Here we look at 10 films that contain tellurium. For each one, the table gives the electron affinity, minimum direct gap and ionisation energy as calculated with LDA using CP2K. The structures used here were relaxed beforehand with a different method, r2SCAN.

```
crystal	crystal structure	film	electron affinity (eV)	minimum direct gap (eV)	ionisation energy (eV)
Cu2SnTe3(100)	Imm2	4.3 Å	4.4	0.3	4.760
Sc2GeTe4(100)	I-4m2	8.8 Å	4.5	0.6	5.095
GaTlTe2(100)	I4/mcm	12.5 Å	4.9	0.6	5.489
Cd2HgTe2S(010)	Imm2	6.7 Å	4.6	0.7	5.342
Hg5TeSe4(100)	I-4m2	4.4 Å	4.3	1.1	5.351
CdPb4Te4S(11-20)	R3m	8.8 Å	4.1	1.1	5.000
ZnCdHgTe3(11-20)	P3m1	4.5 Å	3.6	1.9	5.486
MgZn2Te3(11-20)	P3m1	6.5 Å	3.7	2.0	5.542
MgTe(10-10)	wurtzite	15.8 Å	3.9	2.2	6.115
MgCdTe2(11-20)	P3m1	4.6 Å	3.4	2.7	6.042
```

Next, compare minimum direct gap and ionisation energy. In this table, a larger minimum direct gap usually goes along with a higher ionisation energy. Looking closely, CdPb4Te4S(11-20) and GaTlTe2(100) do not fit the pattern. The minimum direct gap is 1.1 eV for CdPb4Te4S(11-20) and 0.6 eV for GaTlTe2(100), while the ionisation energy is 5.000 eV for CdPb4Te4S(11-20) and 5.489 eV for GaTlTe2(100), so the ionisation energy of CdPb4Te4S(11-20) is lower. Of the crystals listed, 3 contain magnesium. Their mean ionisation energy is 5.900 eV, while the others have a mean of 5.218 eV. Among these crystals, MgTe(10-10) has the highest ionisation energy (6.115 eV). The lowest value, 4.760 eV, is found for Cu2SnTe3(100).